For 16 films that contain gallium, the table gives the electron affinity, band gap and mean nearest-neighbour distance. These are calculated values, obtained with r2SCAN in VASP.

| crystal | crystal structure | film | electron affinity (eV) | band gap (eV) | mean nearest-neighbour distance (Å) |
|---|---|---|---|---|---|
| Ga2O3(100) | C2/m | 17.9 Å | 4.44 | 2.9 | 1.8679 |
| GaB2N3(100) | Imm2 | 5.4 Å | 3.29 | 2.7 | 1.5573 |
| AgGaS2(110) | I-42d | 6.0 Å | 3.81 | 2.4 | 2.2833 |
| AlGaS3(001) | C2/m | 13.5 Å | 4.90 | 1.9 | 2.2595 |
| GaCuS2(110) | I-42d | 9.4 Å | 3.74 | 1.8 | 2.2441 |
| Al3Ga2Sb4P(11-20) | R3m | 4.2 Å | 3.66 | 1.7 | 2.5156 |
| Al4GaAsP4(010) | Cm | 7.8 Å | 4.20 | 1.7 | 2.3380 |
| AlGa2As3(010) | Cmc2_1 | 10.4 Å | 3.76 | 1.5 | 2.4173 |
| Al2GaAs3(11-20) | P3m1 | 8.0 Å | 4.07 | 1.4 | 2.4313 |
| Ga2InAs3(010) | Cmc2_1 | 7.1 Å | 3.80 | 1.4 | 2.4436 |
| Ga2In3Sb2As3(11-20) | R3m | 8.6 Å | 3.88 | 1.1 | 2.5795 |
| GaAgO2(11-20) | R-3m | 9.0 Å | 4.30 | 1.1 | 1.9614 |
| GaAs(001) | Pa-3 | 10.6 Å | 4.14 | 0.9 | 2.3987 |
| GaInSb2(11-20) | R3m | 9.1 Å | 3.91 | 0.9 | 2.6971 |
| AlGa2Sb2As(100) | Imm2 | 8.6 Å | 4.14 | 0.7 | 2.5488 |
| Ga3Sb2As(100) | I-4m2 | 8.5 Å | 4.08 | 0.7 | 2.5468 |

As a rough rule in this set, the larger the band gap, the smaller the mean nearest-neighbour distance, with some pairs breaking the pattern. Compare Al3Ga2Sb4P(11-20) with GaAgO2(11-20). The band gap is 1.7 eV for Al3Ga2Sb4P(11-20) and 1.1 eV for GaAgO2(11-20), so Al3Ga2Sb4P(11-20) has the larger band gap. Even so, its mean nearest-neighbour distance is larger: 2.5156 Å against 1.9614 Å.